Calculated mean nearest-neighbour distance and Poisson's ratio of crystals that contain nitrogen

I calculated the mean nearest-neighbour distance and Poisson's ratio of 9 crystals that contain nitrogen with PET-OMat-S, using UPET, and collected the results in the table below. The mean atomic mass is not a result of the calculations. It follows directly from each formula.

```
crystal     structure  mean atomic mass (u)  mean nearest-neighbour distance (Å)  Poisson's ratio
Hf4AlN3      P6_3/mmc                 97.87                               2.3360            0.242
ZrHfN2           P3m1                 74.43                               2.2626            0.268
Cr2W2P3N         P3m1                 72.33                               2.3093            0.255
Hf3Sn3N8           R3                 71.69                               2.0571            0.368
Zr8N5           P-4m2                 61.53                               2.2381            0.284
Al4In4AsN7       P3m1                 46.26                               2.0105            0.307
ScAl3In2N6         Cm                 36.63                               1.9801            0.295
AlGaPN            R3m                 35.42                               2.0501            0.268
Ti3Cr2N5         C2/m                 31.76                               2.0411            0.269
```

In this table Hf3Sn3N8 reaches the highest Poisson's ratio, 0.368, while Hf4AlN3 has the lowest Poisson's ratio, 0.242. Most crystals with a higher Poisson's ratio come out with a smaller mean nearest-neighbour distance. This does not hold for Hf3Sn3N8 and ScAl3In2N6: Hf3Sn3N8 has the higher Poisson's ratio of the two, 0.368 against 0.295, and still the larger mean nearest-neighbour distance, 2.0571 Å against 1.9801 Å. These results do not establish that all of the crystals can be produced. Some of them have so far only been described on paper.